Calculations with PET-OMat-S in UPET gave the substitution energy and distance to the site's neighbours of 12 arsenic-doped crystals. The table shows the results.

| crystal | crystal structure | defect | substitution energy (eV) | mean distance to neighbours (Å) |
|---|---|---|---|---|
| Mg2Pb4Se3S3 | Cm | As-doped, cell of 24 atoms | 1.57 | 2.96 |
| SiGe2Sn3 | P3m1 | As-doped, cell of 24 atoms | -0.20 | 2.70 |
| Si4Ge | R3m | As-doped, cell of 30 atoms | 0.29 | 2.44 |
| MnCN2 | R-3m | As-doped, cell of 32 atoms | 3.41 | 1.75 |
| SiGe | Imm2 | As-doped, +1.2% biaxial strain in the (110) plane, cell of 32 atoms | 0.22 | 2.47 |
| CaSi2 | R-3m | As-doped, cell of 24 atoms | 0.16 | 2.48 |
| Zn3HgS4 | Pm | As-doped, +2% biaxial strain in the (010) plane, cell of 32 atoms | 1.97 | 2.41 |
| Al2In2SbP3 | Pm | As-doped, cell of 32 atoms | 0.10 | 2.56 |
| Cd2TeSe | P-4m2 | As-doped, −2.4% biaxial strain in the (001) plane, cell of 32 atoms | 1.06 | 2.59 |
| Pd8PI | P-4 | As-doped, cell of 40 atoms | 0.79 | 2.47 |
| Pb3TeS2 | P-3m1 | As-doped, cell of 24 atoms | 1.23 | 3.04 |
| SrTe | rock salt | As-doped, cell of 32 atoms | 1.76 | 3.17 |

The smallest distance to the site's neighbours belongs to As-doped MnCN2 (1.75 Å). The largest belongs to As-doped SrTe (3.17 Å). The substitution energy and the distance to the site's neighbours appear unrelated in this table. The mean distance to the site's neighbours is 2.93 Å for the 3 crystals that contain tellurium. It is 2.47 Å for the remaining ones.